For 7 crystals of space group P-3c1 we calculated mean nearest-neighbour distance, minimum direct gap and lattice parameter c with PBE, using VASP 6.6.1, and collected the results in the table. The column for mean atomic mass is taken from the formula, not from the calculations.

| crystal | mean nearest-neighbour distance (Å) | minimum direct gap (eV) | c (Å) | mean atomic mass (u) |
|---|---|---|---|---|
| CaAl2Si2O8 | 1.7093 | 4.732 | 14.9312 | 21.4 |
| CaGa2Si2O8 | 1.7202 | 3.836 | 15.1755 | 28.0 |
| MgSc2Si2O8 | 1.7260 | 4.870 | 14.6050 | 23.0 |
| Sc2CdSi2O8 | 1.7432 | 3.758 | 15.1527 | 29.7 |
| CaSc2Si2O8 | 1.7478 | 4.769 | 15.4724 | 24.2 |
| CaIn2Si2O8 | 1.7539 | 2.728 | 15.7610 | 34.9 |
| BaSc2Si2O8 | 1.7773 | 4.609 | 16.6242 | 31.6 |

No crystal here exceeds the minimum direct gap of MgSc2Si2O8, which is 4.870 eV, and none falls below that of CaIn2Si2O8, which is 2.728 eV. Crystals with a higher mean atomic mass mostly have a smaller minimum direct gap. Compare MgSc2Si2O8 with CaAl2Si2O8. With 23.0 u, MgSc2Si2O8 has a higher mean atomic mass than CaAl2Si2O8 (21.4 u), and still its minimum direct gap of 4.870 eV is larger than that of CaAl2Si2O8, which is 4.732 eV. Of the crystals in the table, 4 contain scandium. Their mean minimum direct gap is 4.502 eV, and that of the others is 3.765 eV.